**Mean nearest-neighbour distance, Fermi velocity and density of states near the Fermi level of crystals of space group Cmmm**

This table holds calculated mean nearest-neighbour distance, Fermi velocity and density of states near the Fermi level for 6 crystals of space group Cmmm. The method was r2SCAN+rVV10, run in VASP 6.6.1. Unlike the other values, the mean atomic mass is simply worked out from the formula.

| crystal | mean nearest-neighbour distance (Å) | mean atomic mass (u) | mean Fermi velocity (×10⁵ m/s) | DOS within 0.2 eV of the Fermi level (states/eV per atom) |
|---|---|---|---|---|
| TiMo | 2.6577 | 71.91 | 4.60 | 1.12 |
| NbAg | 2.7122 | 100.39 | 5.66 | 0.72 |
| TaSi | 2.5817 | 104.52 | 8.86 | 0.39 |
| AlW | 2.6886 | 105.41 | 7.66 | 0.43 |
| ZrHf | 3.0850 | 134.86 | 3.67 | 1.50 |
| AgW3 | 2.7104 | 164.85 | 5.53 | 0.58 |

ZrHf has the largest mean nearest-neighbour distance in the table, at 3.0850 Å. TaSi has the smallest mean nearest-neighbour distance, at 2.5817 Å. Crystals with a higher density of states near the Fermi level tend to have a larger mean nearest-neighbour distance as well. The rule is not strict. Compare TiMo and AgW3. TiMo has the higher density of states near the Fermi level, 1.12 states/eV per atom against 0.58 states/eV per atom. But its mean nearest-neighbour distance, 2.6577 Å, is smaller than the 2.7104 Å of AgW3.